## Table of mean nearest-neighbour distance and density for crystals that contain tin

The following data cover 17 crystals that contain tin. Their mean nearest-neighbour distance and density were calculated with PBE, using SIESTA. The column of mean atomic mass follows directly from each formula rather than from the calculations.

```
crystal,structure,mean nearest-neighbour distance (Å),density (g/cm³),mean atomic mass (u)
Y4Ti3SnO14,R-3m,2.048,5.2,38.27
TiSnO4,Pnc2,1.930,5.5,38.43
Si5SnPbC5,Cm,1.981,4.8,43.87
ZnSnN2,P-6m2,2.140,6.5,53.03
WSnO5,Pm,1.923,6.6,54.65
CdSnO3,R32,2.154,6.8,55.82
ScSn2BiO6,Imm2,2.107,6.3,58.73
HfSi2SnC2,Imm2,2.137,6.9,62.90
CdSnN2,P3m1,2.133,6.4,64.78
Hf3SnO8,C2/m,2.100,8.4,65.18
Ni2CuSn,P4/mmm,2.591,9.1,74.91
Zr4CdSnC2,P-6m2,2.521,7.0,77.50
Si2Ge3Sn3,Cm,2.548,4.7,78.77
Mg2AgSn2,I4_1/amd,2.876,5.3,78.78
GeSn2C,Pmm2,2.277,5.8,80.52
Ge3Sn4,C2/m,2.931,6.2,98.96
Sn2Pb2Te2SeS,Pm,3.062,6.7,127.26
```

The values of mean nearest-neighbour distance span the interval between WSnO5, with 1.923 Å, and Sn2Pb2Te2SeS, with 3.062 Å. Where the mean atomic mass is higher, the mean nearest-neighbour distance is generally larger too. One departure from the tendency involves Hf3SnO8 and ZnSnN2. Although Hf3SnO8 has the higher mean atomic mass of the two, at 65.18 u against 53.03 u, its mean nearest-neighbour distance of 2.100 Å is smaller than the 2.140 Å of ZnSnN2. The comparison of WSnO5 with Y4Ti3SnO14 gives a further exception. The mean atomic mass is 54.65 u for WSnO5 and 38.27 u for Y4Ti3SnO14, so WSnO5 has the higher mean atomic mass, yet its mean nearest-neighbour distance of 1.923 Å is smaller than the value of 2.048 Å for Y4Ti3SnO14.